**Computed values of density of states near the Fermi level and net spin moment per atom for crystals that contain bromine**

For each of 6 crystals that contain bromine, we calculated the density of states near the Fermi level and net spin moment per atom with LDA, using CP2K 2026.2, and the results are collected in the table below. Keep in mind that a different method, rev-vdW-DF2, was used to relax the crystal structures before these calculations were done.

| crystal | DOS within 0.2 eV of the Fermi level (states/eV per atom) | net moment per atom (μB) |
|---|---|---|
| CrBiS2Br2 (Pmm2) | 0.265 | 0.50 |
| TiMnS2Br2 (Pmm2) | 0.579 | 0.70 |
| VMnBr2N2 (P-6m2) | 0.469 | 0.83 |
| Cr2PIBr2 (Pmm2) | 0.309 | 1.00 |
| FeBr2 (CdI2 type) | 1.052 | 1.33 |
| CrBr2 (CdI2 type) | 1.248 | 1.33 |

Crystals with a higher density of states near the Fermi level tend to have a larger net spin moment per atom as well, although the trend is not strict. Look at TiMnS2Br2 and Cr2PIBr2 to see that the rule is not strict: TiMnS2Br2 has a higher density of states near the Fermi level (0.579 states/eV per atom against 0.309 states/eV per atom), but a smaller net spin moment per atom (0.70 μB against 1.00 μB).